# Calculated elastic constant C12, transverse speed of sound and volume per atom of crystals of space group I4/mmm

The table lists the elastic constant C12, transverse speed of sound and volume per atom of 18 crystals of space group I4/mmm, calculated with MACE-MPA-0 in MACE.

| crystal | C12 (GPa) | transverse speed of sound (km/s) | volume per atom (Å³) |
|---|---|---|---|
| Fe3Co2 | 161.40 | 3.62 | 11.716 |
| Mn2Al | 81.45 | 3.62 | 11.670 |
| Ni2IrSi6 | 132.07 | 2.69 | 14.163 |
| K5Sr2Bi3 | 12.04 | 1.48 | 44.770 |
| Nb2S5 | 55.38 | 2.22 | 35.282 |
| Fe2CoNi | 107.85 | 2.57 | 11.493 |
| PrPd2Sb2 | 66.05 | 1.61 | 23.002 |
| Sr3Al2O6 | 126.50 | 3.86 | 13.242 |
| AlPd8 | 88.35 | 2.07 | 15.203 |
| HfTi2N3 | 193.62 | 4.13 | 10.445 |
| BaRu2Bi2 | 55.59 | 1.76 | 25.506 |
| SrGe4 | 50.63 | 1.30 | 23.339 |
| AlCd2Cu5 | 35.94 | 2.12 | 14.348 |
| Y2Al5In | 24.14 | 3.40 | 20.348 |
| Zr3Hf2O10 | 268.33 | 3.40 | 11.217 |
| ThAl8Fe4 | 26.66 | 3.62 | 15.015 |
| ZnSn4Te5 | 31.74 | 1.73 | 31.150 |
| LiAu8 | 95.32 | 1.16 | 17.617 |

The elastic constant C12 mostly runs against the volume per atom: crystals with a larger volume per atom generally show a lower elastic constant C12. Not every pair follows the tendency. Nb2S5 has the larger volume per atom (35.282 Å³, compared with 20.348 Å³ for Y2Al5In), yet its elastic constant C12 is higher (55.38 GPa, compared with 24.14 GPa). The comparison of BaRu2Bi2 with ThAl8Fe4 shows the same kind of departure. Although BaRu2Bi2 has a larger volume per atom than ThAl8Fe4 (25.506 Å³ versus 15.015 Å³), its elastic constant C12 is higher, 55.59 GPa as opposed to 26.66 GPa. No crystal in the table has an elastic constant C12 above that of Zr3Hf2O10, which is 268.33 GPa, and none has one below that of K5Sr2Bi3, which is 12.04 GPa.